For 11 crystals that contain iodine, the bulk modulus, formation energy and mean nearest-neighbour distance listed here were obtained from calculations with r2SCAN+rVV10, carried out in the unnamed code.

```
crystal   structure  bulk modulus (GPa)  formation energy (eV/atom)  mean nearest-neighbour distance (Å)
LaYI2O2        Imma                34.2                       -3.20                                2.646
Cd2AsI         P3m1                29.4                       -0.39                                2.667
LaBiI2O2       P4mm                34.0                       -2.22                                2.715
CdI2           R-3m                18.7                       -0.98                                2.995
LaYGeI2        P2/m                26.0                       -1.63                                3.060
CdPbI4         P3m1                16.4                       -0.98                                3.117
CdPbI4         R-3m                16.4                       -0.98                                3.118
Sn3I5Br        P3m1                15.3                       -0.83                                3.142
CaPb3I8       P-3m1                14.2                       -1.29                                3.178
Pb3I5Br        P3m1                14.6                       -1.04                                3.193
SnPb2I6       P-3m1                14.5                       -0.94                                3.219
```

A tendency is apparent: the bulk modulus is mostly lower in those crystals where the mean nearest-neighbour distance is larger. Compare LaBiI2O2 and Cd2AsI: the mean nearest-neighbour distance is larger for LaBiI2O2 (2.715 Å against 2.667 Å), whereas the bulk modulus of LaBiI2O2 is higher (34.0 GPa against 29.4 GPa). This does not follow the tendency. Of the crystals listed, 3 contain lanthanum. Their mean bulk modulus is 31.4 GPa, compared with 17.4 GPa for the others.